**Calculated mean nearest-neighbour distance and density of crystals of space group P-43m**

For 15 crystals of space group P-43m, the mean nearest-neighbour distance and density were computed with r2SCAN in VASP 6.6.1, and the results appear in the table. Unlike the other columns, the mean atomic mass required no calculation beyond the formula.

| crystal | mean nearest-neighbour distance (Å) | mean atomic mass (u) | density (g/cm³) |
|---|---|---|---|
| GaIn3Sb4 | 2.75 | 113 | 5.566 |
| GaIn3As4 | 2.54 | 89 | 5.495 |
| Ti4PdPt3Si4 | 2.53 | 83 | 8.197 |
| Y2Mg3Sb4 | 2.93 | 82 | 3.850 |
| Na3Ag5Se4 | 2.80 | 77 | 5.676 |
| Mg3BeTe4 | 2.61 | 74 | 4.003 |
| GaIn3P4 | 2.45 | 67 | 4.603 |
| Cu4SnP4 | 2.31 | 55 | 5.069 |
| Ni4Si5Ge3 | 2.37 | 49 | 5.910 |
| VCu3S4 | 2.24 | 46 | 3.954 |
| Al3InP4 | 2.40 | 40 | 3.064 |
| Mg3Ni3P4 | 2.34 | 37 | 3.856 |
| Si3SnC4 | 1.94 | 31 | 4.497 |
| Li3NbS4 | 2.38 | 30 | 1.798 |
| B4PN3 | 1.67 | 15 | 3.288 |

The mean nearest-neighbour distance ranged from 1.67 Å for B4PN3 to 2.93 Å for Y2Mg3Sb4. Crystals with a larger mean nearest-neighbour distance mostly had a higher mean atomic mass as well.

Not every pair followed this tendency. Li3NbS4 had the larger mean nearest-neighbour distance (2.38 Å against 2.24 Å for VCu3S4), yet its mean atomic mass was lower: 30 u against 46 u. Na3Ag5Se4 and GaIn3As4 likewise went against the trend. With 2.80 Å, Na3Ag5Se4 had a larger mean nearest-neighbour distance than GaIn3As4 with 2.54 Å, while the mean atomic mass of Na3Ag5Se4, 77 u, was lower than that of GaIn3As4, 89 u. Along the series GaIn3P4 2.45 Å, GaIn3As4 2.54 Å, GaIn3Sb4 2.75 Å, in which one element moved down a group of the periodic table, the mean nearest-neighbour distance rose at every step.